For this exercise we take 14 single layers and tabulate their ionisation energy and minimum direct gap, values that were calculated with r2SCAN using VASP. We start from structures that had already been relaxed with PBE.

| crystal | ionisation energy (eV) | minimum direct gap (eV) |
|---|---|---|
| GeTe | 4.27 | 0.98 |
| Ge2TeSe | 4.41 | 1.03 |
| Sb2Te3 | 5.07 | 0.95 |
| BiSbTe3 | 5.37 | 1.21 |
| Sb2Se3 | 5.38 | 1.08 |
| WSeS | 5.55 | 1.75 |
| Bi2Te2S | 5.72 | 1.54 |
| Hg2WO4 | 6.58 | 3.04 |
| TiSnS4 | 6.74 | 1.02 |
| LiAlCl4 | 8.00 | 5.44 |
| LiGaCl4 | 8.23 | 3.92 |
| IO3 | 8.51 | 2.38 |
| BrO3 | 8.53 | 1.30 |
| GeSnF8 | 11.23 | 4.73 |

The minimum direct gap ranges from 0.95 eV for Sb2Te3 up to 5.44 eV for LiAlCl4. As a rule, though not without exceptions, a larger minimum direct gap goes together with a higher ionisation energy in this table.

One exception is Hg2WO4 compared with BrO3. Its minimum direct gap of 3.04 eV exceeds the 1.30 eV of BrO3, while its ionisation energy of 6.58 eV is lower than the 8.53 eV of BrO3. A second exception appears when BiSbTe3 is compared with TiSnS4. BiSbTe3 has the larger minimum direct gap (1.21 eV against 1.02 eV), yet its ionisation energy of 5.37 eV is lower than the 6.74 eV found for TiSnS4. The 5 crystals that contain tellurium have a mean minimum direct gap of 1.14 eV, while the others average 2.74 eV.